All values in the table are calculated results: the elastic constant C44, formation energy and elastic constant C12 of 8 crystals of space group F-43m that contain tin, obtained with PET-OMat-S in UPET 0.3.1.

| crystal | C44 (GPa) | formation energy (eV/atom) | C12 (GPa) |
|---|---|---|---|
| CsRbSnCl6 | 5 | −1.70 | 6.32 |
| CsRbSnBr6 | 5 | −1.38 | 5.80 |
| CsRbSnI6 | 5 | −1.03 | 7.97 |
| Li2CuSn | 54 | −0.34 | 44.31 |
| LiAgAuSn | 40 | −0.30 | 74.72 |
| NiCuAuSn | 21 | 0.06 | 123.82 |
| MnAlNiSn | 23 | 0.12 | 105.33 |
| Ge7Sn8C | 35 | 0.20 | 37.48 |

Most of the time, the crystals whose elastic constant C12 is higher are also the ones whose formation energy is higher. One case that goes against this is LiAgAuSn compared with Ge7Sn8C. With an elastic constant C12 of 74.72 GPa against 37.48 GPa, LiAgAuSn has the higher elastic constant C12, but its formation energy of −0.30 eV/atom is lower than the 0.20 eV/atom of Ge7Sn8C.

We split the table into the 3 crystals that contain rubidium and the others. The mean formation energy is −1.37 eV/atom for the first group and −0.05 eV/atom for the second. The formation energy rises steadily along CsRbSnCl6 −1.70 eV/atom, CsRbSnBr6 −1.38 eV/atom, CsRbSnI6 −1.03 eV/atom, where one element moves down its group of the periodic table.